Calculated ionisation energy and minimum direct gap of films with (010) faces

Each row gives one of 10 films with (010) faces. The columns hold the ionisation energy and minimum direct gap, as calculated with MS2 in VASP. The geometries used here come from an earlier relaxation with PBE.

```json
[
  {"crystal": "Al2GaAs3(010)", "crystal structure": "–", "film": "12 Å, As at the surface", "ionisation energy (eV)": 5.398, "minimum direct gap (eV)": 1.917},
  {"crystal": "SiGeO4(010)", "crystal structure": "P2_12_12", "film": "4.7 Å", "ionisation energy (eV)": 7.976, "minimum direct gap (eV)": 4.111},
  {"crystal": "Al2GaSbAs2(010)", "crystal structure": "–", "film": "12 Å, Sb at the surface", "ionisation energy (eV)": 4.830, "minimum direct gap (eV)": 1.238},
  {"crystal": "HfSiO4(010)", "crystal structure": "Cmmm", "film": "13.1 Å", "ionisation energy (eV)": 7.383, "minimum direct gap (eV)": 1.808},
  {"crystal": "AlGaIn2As4(010)", "crystal structure": "Cm", "film": "8.4 Å", "ionisation energy (eV)": 5.241, "minimum direct gap (eV)": 1.360},
  {"crystal": "BiSeCl(010)", "crystal structure": "Pnma", "film": "8.3 Å", "ionisation energy (eV)": 6.113, "minimum direct gap (eV)": 2.308},
  {"crystal": "MgZnCd2Te4(010)", "crystal structure": "Cm", "film": "11.5 Å", "ionisation energy (eV)": 5.547, "minimum direct gap (eV)": 1.854},
  {"crystal": "In3AsP2(010)", "crystal structure": "Imm2", "film": "19.2 Å", "ionisation energy (eV)": 5.185, "minimum direct gap (eV)": 0.870},
  {"crystal": "Al2GaAs2P(010)", "crystal structure": "–", "film": "12 Å, P at the surface", "ionisation energy (eV)": 5.473, "minimum direct gap (eV)": 1.896},
  {"crystal": "Ge2TeS(010)", "crystal structure": "Cm", "film": "6.0 Å", "ionisation energy (eV)": 5.107, "minimum direct gap (eV)": 1.099}
]
```

The ionisation energy is highest for SiGeO4(010), with 7.976 eV. It is lowest for Al2GaSbAs2(010), with 4.830 eV. Crystals with a larger minimum direct gap mostly have a higher ionisation energy as well. The tendency has exceptions. Compare Al2GaAs3(010) with HfSiO4(010). The minimum direct gap of Al2GaAs3(010) is larger, at 1.917 eV versus 1.808 eV. Its ionisation energy, at 5.398 eV versus 7.383 eV, is lower all the same. Averaged over the 5 crystals that contain arsenic, the ionisation energy is 5.225 eV. Averaged over all others, it is 6.425 eV.